**Table of density of states near the Fermi level and work function for films with (100) faces**

Calculations with LDA in Quantum ESPRESSO gave the density of states near the Fermi level and work function of 15 films with (100) faces. The table shows the results. A separate relaxation with r2SCAN gave the crystal structures used here.

```
crystal         crystal structure    film  DOS within 0.2 eV of the Fermi level (states/eV per atom)  work function (eV)
La2InNi2(100)              P4/mbm  11.3 Å                                                      0.792                 2.9
Al4RuMo(100)                 Cmmm   6.8 Å                                                      0.781                 4.6
HfCoNiSi2(100)             P4/nmm   7.4 Å                                                      0.768                 4.8
RuWO4(100)                   Cmmm  10.2 Å                                                      0.661                 5.9
V3B2(100)                  P4/mbm  11.4 Å                                                      0.641                 4.4
TiPtSi2(100)               Pmn2_1   6.0 Å                                                      0.622                 4.8
HfSi(100)                    Pnma  10.3 Å                                                      0.566                 3.1
NiIrSi2(100)               Pmn2_1   6.9 Å                                                      0.533                 5.1
WMoN(100)                   I-4m2   8.5 Å                                                      0.524                 4.4
Cu2Pt(100)                 P2_1/m   8.9 Å                                                      0.476                 5.6
Sc2AlSi2(100)              P4/mbm  16.4 Å                                                      0.475                 3.7
GaSb(100)                   I-4m2  13.6 Å                                                      0.461                 4.6
ZrAl3(100)                 I4/mmm  10.0 Å                                                      0.423                 4.4
LaRhGe3(100)                 I4mm   6.6 Å                                                      0.380                 4.2
YCuAs2(100)                P4/nmm   7.7 Å                                                      0.250                 4.3
```

Knowing the density of states near the Fermi level of a crystal here says little about its work function. Compare La2InNi2(100) and Al4RuMo(100). Their density of states near the Fermi level is almost equal, at 0.792 states/eV per atom and 0.781 states/eV per atom. Their work function differs, at 2.9 eV and 4.6 eV. The work function is largest for RuWO4(100), at 5.9 eV. It is smallest for La2InNi2(100), at 2.9 eV.